We calculated layer spacing, ionisation energy, minimum direct gap and electron affinity for 10 sheets that contain platinum with PBE+D3(BJ), running GPAW. The values follow.

```
crystal,form,layer spacing (Å),ionisation energy (eV),minimum direct gap (eV),electron affinity (eV)
PtS2,"parallel, S over Pt",5.37,5.87,1.43,4.72
Pt3SnS8,2 layers,5.04,5.81,1.18,4.93
HfPtS4,2 layers,5.60,6.12,1.18,5.14
Zr2PtSnS8,2 layers,5.63,6.39,1.15,5.26
PdPtS4,2 layers,4.70,5.45,0.65,5.27
PtO2,"parallel, O over O",4.85,6.90,2.01,5.35
Pt2SnS6,2 layers,5.46,6.13,1.46,4.68
HfPt2S6,2 layers,5.78,6.00,1.30,4.79
PtSe2,"parallel, Se over Se",6.17,5.30,0.99,4.49
PtTe2,"turned 180°, Te over Te",6.71,4.55,0.58,4.23
```

As a rule, though not in every case, the crystals with a larger electron affinity have a smaller layer spacing. The tendency fails for Zr2PtSnS8 and PtS2: electron affinity 5.26 eV against 4.72 eV, layer spacing 5.63 Å against 5.37 Å. The crystal with the larger electron affinity, Zr2PtSnS8, has the larger layer spacing. Layer spacing ranges from 4.70 Å for PdPtS4 to 6.71 Å for PtTe2. The layer spacing averages 5.37 Å among the 7 crystals that contain sulfur and 5.91 Å among the rest.